This page collects calculated mean nearest-neighbour distance, Poisson's ratio and minimum direct gap for 8 crystals that contain zinc. The calculations were carried out in VASP at the rev-vdW-DF2 level.

```
crystal,mean nearest-neighbour distance (Å),Poisson's ratio,minimum direct gap (eV)
MgZnCl4 (P-4m2),2.325,0.29,4.0
ZnCl2 (R-3m),2.473,0.29,4.1
Zn3H4O5 (P-3m1),1.361,0.30,1.8
ZnSnSeS (R3m),2.505,0.31,0.9
ZnO (rock salt),2.154,0.33,2.1
ZnO (wurtzite),1.989,0.37,0.7
ZnO (zinc blende),1.989,0.37,0.7
ZnO (P4_2/mnm),1.956,0.38,0.8
```

A mean Poisson's ratio of 0.35 is found for the 5 crystals that contain oxygen, compared with 0.30 for the rest. In general, the minimum direct gap is smaller where the Poisson's ratio is higher. ZnO (P4_2/mnm) and ZnO (wurtzite) go against this. Although the Poisson's ratio of ZnO (P4_2/mnm) (0.38) is higher than that of ZnO (wurtzite) (0.37), a larger minimum direct gap is obtained for ZnO (P4_2/mnm): 0.8 eV against 0.7 eV.